Calculated density and effective electron mass of crystals that contain bismuth

The following values of density and effective electron mass were computed for 8 crystals that contain bismuth. All calculations were performed with r2SCAN+D3(BJ)-ATM in the unnamed plane-wave code.

```json
[
  {"crystal": "NbBiC2", "structure": "P6_3mc", "density (g/cm³)": 7.02, "electron mass (mₑ)": 0.41},
  {"crystal": "Cd2Bi2BrClO4", "structure": "Pm", "density (g/cm³)": 7.05, "electron mass (mₑ)": 0.58},
  {"crystal": "LaSc2BiO6", "structure": "R3", "density (g/cm³)": 6.61, "electron mass (mₑ)": 0.67},
  {"crystal": "LaAl2BiO6", "structure": "P4/mmm", "density (g/cm³)": 7.75, "electron mass (mₑ)": 0.44},
  {"crystal": "LaBiO4", "structure": "C2/c", "density (g/cm³)": 7.73, "electron mass (mₑ)": 0.43},
  {"crystal": "Bi2SeO6", "structure": "Ccce", "density (g/cm³)": 7.92, "electron mass (mₑ)": 0.48},
  {"crystal": "Bi4Se3O3", "structure": "C2", "density (g/cm³)": 7.81, "electron mass (mₑ)": 0.32},
  {"crystal": "K2TaBiO6", "structure": "Fm-3m", "density (g/cm³)": 6.98, "electron mass (mₑ)": 0.27}
]
```

The density and the effective electron mass appear to vary independently of each other in this set. Although the density is almost equal for NbBiC2 (7.02 g/cm³) and Cd2Bi2BrClO4 (7.05 g/cm³), a clear difference in effective electron mass is found, 0.41 mₑ compared with 0.58 mₑ.